### Defect formation energy, maximum shift of a host atom and outward shift of the neighbours of oxygen vacancies in crystals that contain oxygen

The defect formation energy, maximum shift of a host atom and outward shift of the neighbours of 9 oxygen vacancies in crystals that contain oxygen follow. They were calculated with VASP, using PBEsol.

```
crystal    crystal structure                                                               defect  defect formation energy (eV)  max. shift of a host atom (Å)  mean outward shift of neighbours (Å)
RbKSn2O3                R-3m  O vacancy, +1% biaxial strain in the (0001) plane, cell of 27 atoms                          4.08                            0.2                                -0.212
Mg2SiGeO6                 Cm                            O vacancy (site 6 of 6), cell of 29 atoms                          5.76                            0.2                                -0.163
TiO2                  P6_222                                          O vacancy, cell of 26 atoms                          6.10                            0.3                                -0.162
Zr2HfTiO8                I-4                            O vacancy (4-fold site), cell of 23 atoms                          5.69                            0.2                                -0.147
WO3                   P2_1/c                            O vacancy (site 3 of 6), cell of 31 atoms                          4.32                            0.3                                 0.034
Sr2TiMnO6              Fm-3m                                          O vacancy, cell of 39 atoms                          3.58                            0.1                                 0.049
Hf2TiSiO8               Cmm2                            O vacancy (site 2 of 4), cell of 23 atoms                          6.04                            0.3                                 0.059
Mg2Mo3O8              P6_3mc                  O vacancy (next to 1 Mg and 2 Mo), cell of 25 atoms                          5.22                            0.3                                 0.154
K2TaNbO6              P4/mmm                           O vacancy (next to 2 Nb), cell of 29 atoms                          5.35                            0.2                                 0.176
```

The O vacancy in K2TaNbO6 has the largest outward shift of the neighbours in the table, 0.176 Å. The O vacancy in RbKSn2O3 has the smallest outward shift of the neighbours, -0.212 Å. The outward shift of the neighbours does not predict the maximum shift of a host atom here. No clear tendency is visible. Same outward shift of the neighbours, nearly: -0.163 Å for the O vacancy in Mg2SiGeO6, -0.162 Å for the O vacancy in TiO2. The maximum shift of a host atom, however, is 0.2 Å and 0.3 Å.